### Table of maximum gap near the Fermi level and change in volume per atom for point defects in crystals that contain gallium

This table covers 12 point defects in crystals that contain gallium. For each, it gives the maximum gap near the Fermi level and change in volume per atom. We calculated them with r2SCAN+D3(BJ) in the unnamed plane-wave code.

| crystal | crystal structure | defect | max. gap near the Fermi level (eV) | change in volume (%) |
|---|---|---|---|---|
| GaAgO2 | Pna2_1 | S-doped, cell of 32 atoms | 0.376 | 2.724 |
| Ga2SbAs | Pmm2 | 16.7% Sn | 0.380 | 1.915 |
| Al7GaP8 | Pm | As-doped, cell of 32 atoms | 2.072 | 0.660 |
| GaS | R-3m | 12.5% Al | 1.946 | 0.103 |
| GaCd2AgTe4 | I-42m | Al-doped, cell of 32 atoms | 1.086 | 0.004 |
| Y3Al2GaIn2N8 | Cm | Ca-doped, cell of 32 atoms | 1.835 | -0.317 |
| Ga4Te3S | Cm | Si-doped, cell of 32 atoms | 0.915 | -0.371 |
| GaSe | P-6m2 | Au-doped, cell of 32 atoms | 0.729 | -0.533 |
| GaCuHg2S4 | I-4 | 10% Ag | 0.399 | -0.599 |
| GaInF6 | R-3 | Si-doped, cell of 32 atoms | 5.218 | -1.327 |
| Ga3InTeS3 | P3m1 | Zn-doped, cell of 32 atoms | 1.164 | -1.422 |
| GaCuSe2 | I-42d | O-doped, cell of 40 atoms | 0.578 | -1.939 |

Si-doped GaInF6 has the largest maximum gap near the Fermi level in the table, 5.218 eV. S-doped GaAgO2 has the smallest, 0.376 eV. The change in volume per atom and the maximum gap near the Fermi level show no clear relation in this table. The mean maximum gap near the Fermi level is 2.739 eV for the 3 crystals that contain indium. It is 0.942 eV for the remaining ones.